Calculated work function, mean nearest-neighbour distance and density of states near the Fermi level of films with (110) faces that contain cobalt

For each of 10 films with (110) faces that contain cobalt, the file records the work function, mean nearest-neighbour distance and density of states near the Fermi level as calculated with PBE using CP2K.

\begin{tabular}{lrrrrr}
\hline
crystal & crystal structure & film & work function (eV) & mean nearest-neighbour distance (Å) & DOS within 0.2 eV of the Fermi level (states/eV per atom) \\
\hline
HfCo(110) & – & 9 Å, Hf at the surface & 4.00 & 2.600 & 0.73 \\
CoNiSi2(110) & Pmc2\_1 & 8.2 Å & 4.43 & 2.249 & 0.46 \\
CoNi2RuSi4(110) & – & 8 Å, Co at the surface & 4.84 & 2.401 & 0.51 \\
AlCo(110) & – & 8 Å, Al at the surface & 4.80 & 2.425 & 0.71 \\
CoMo2S4(110) & C2/m & 9.2 Å & 4.81 & 2.301 & 0.64 \\
TiAlCo2(110) & – & 8 Å, Ti at the surface & 4.48 & 2.437 & 0.93 \\
CoSi2(110) & fluorite & 5.7 Å & 4.85 & 2.301 & 0.50 \\
HfCo2Sn(110) & – & 9 Å, Sn at the surface & 4.42 & 2.614 & 0.77 \\
TiAlCoRh(110) & P4mm & 6.4 Å & 4.64 & 2.497 & 0.54 \\
AlCo2Ge(110) & – & 8 Å, Ge at the surface & 4.54 & 2.446 & 0.62 \\
\hline
\end{tabular}

As a rule, though not without exception, a higher density of states near the Fermi level is accompanied by a larger mean nearest-neighbour distance in this set. AlCo(110) and TiAlCoRh(110) go against this tendency. The density of states near the Fermi level of AlCo(110) is higher (0.71 states/eV per atom compared with 0.54 states/eV per atom), but its mean nearest-neighbour distance, at 2.425 Å, is smaller than the 2.497 Å of TiAlCoRh(110). Of the crystals listed, CoNiSi2(110) has the smallest mean nearest-neighbour distance (2.249 Å) and HfCo2Sn(110) the largest (2.614 Å).